**Calculated volume per atom and maximum atomic spin moment for crystals of space group C2/m**

We calculated the volume per atom and maximum atomic spin moment of 10 crystals of space group C2/m with PBE+U, using VASP. The results are listed below. No calculation is needed for the mean atomic mass, since the formula determines it.

| crystal | mean atomic mass (u) | volume per atom (Å³) | max. spin moment of an atom (μB) |
|---|---|---|---|
| Li3VCd2O6 | 32.71 | 11.1 | 0.0 |
| NaLa2VO6 | 44.77 | 14.8 | 0.0 |
| Ca2Ti4V2O13 | 27.69 | 12.5 | 1.9 |
| RbNa7Co2O6 | 28.77 | 16.3 | 2.6 |
| RbCoS2O8 | 28.04 | 15.9 | 3.1 |
| Sr2VMnO6 | 37.71 | 12.1 | 3.8 |
| Fe2Co3O5 | 36.85 | 10.2 | 3.8 |
| KTi2FeF11 | 26.64 | 14.4 | 3.8 |
| Na2Cr3FeO8 | 27.56 | 11.6 | 4.3 |
| GdAgW2O8 | 63.40 | 13.6 | 6.8 |

Knowing the maximum atomic spin moment of a crystal in this table tells little about its volume per atom. Of all entries, RbNa7Co2O6 has the largest volume per atom (16.3 Å³) and Fe2Co3O5 the smallest volume per atom (10.2 Å³).